### Crystals that contain cadmium: calculated elastic constant C12, density and Young's modulus

I ran PET-OMAD-S calculations in UPET 0.3.1 for 11 crystals that contain cadmium and collected their elastic constant C12, density and Young's modulus in the table below.

| crystal | structure | C12 (GPa) | density (g/cm³) | Young's modulus (GPa) |
|---|---|---|---|---|
| Cd3Sb2 | Pn-3m | 41.9 | 6.4 | 10 |
| Ca2CdH6 | I4/mmm | 8.5 | 3.4 | 31 |
| Cd4Hg4Te3Se4S | R3m | 37.4 | 6.8 | 34 |
| Cd2Hg3Se2S3 | R3m | 48.8 | 6.8 | 39 |
| MgZnCdTe3 | P3m1 | 30.3 | 5.1 | 39 |
| MgCd3SeS3 | R3m | 45.9 | 4.5 | 44 |
| Cd4HgS5 | P3m1 | 52.5 | 5.4 | 44 |
| Zn2CdHgTe4 | R3m | 31.0 | 6.4 | 44 |
| ZnCd2HgSe2S2 | R3m | 43.5 | 5.9 | 49 |
| ScCdGe | P6_3mc | 96.0 | 6.6 | 62 |
| ZrCdAg2 | Heusler | 100.4 | 9.5 | 94 |

I see a tendency for the elastic constant C12 to follow the Young's modulus: where the Young's modulus is higher, the elastic constant C12 is mostly higher too. An example against the trend: MgZnCdTe3 has a higher Young's modulus than Cd3Sb2, 39 GPa compared with 10 GPa, and still a lower elastic constant C12, 30.3 GPa compared with 41.9 GPa.